### Calculated ionisation energy, electron affinity and minimum direct gap of films with (100) faces that contain arsenic

Calculated values of ionisation energy, electron affinity and minimum direct gap are given for 8 films with (100) faces that contain arsenic. All calculations were carried out in VASP at the LAK level. The crystal structures used here had previously been relaxed with PBEsol.

| crystal | crystal structure | film | ionisation energy (eV) | electron affinity (eV) | minimum direct gap (eV) |
|---|---|---|---|---|---|
| GaInAs2(100) | Pmn2_1 | 8.3 Å | 5.24 | 3.677 | 1.57 |
| Al3BiAs2(100) | I-4m2 | 4.2 Å | 4.72 | 3.380 | 1.53 |
| Al5Sb3As2(100) | I-4m2 | 8.5 Å | 5.10 | 4.000 | 1.53 |
| NaMgAs(100) | P4/nmm | 10.9 Å | 4.39 | 3.068 | 1.45 |
| Al6SbAs2P3(100) | C2 | 12.0 Å | 5.58 | 4.192 | 1.40 |
| AlGa2SbAs2(100) | Imm2 | 8.3 Å | 5.01 | 3.883 | 1.20 |
| In3Sb2As(100) | I-4m2 | 9.1 Å | 4.78 | 3.779 | 1.00 |
| AlGa2Sb2As(100) | Imm2 | 8.5 Å | 4.85 | 3.953 | 0.90 |

The ionisation energies range from 4.39 eV for NaMgAs(100) to 5.58 eV for Al6SbAs2P3(100). When the crystals are compared in pairs, the one with the larger electron affinity usually also has the higher ionisation energy. A counterexample is AlGa2Sb2As(100), whose electron affinity (3.953 eV) is larger than that of GaInAs2(100) (3.677 eV) but whose ionisation energy (4.85 eV) is lower than the value for GaInAs2(100) (5.24 eV).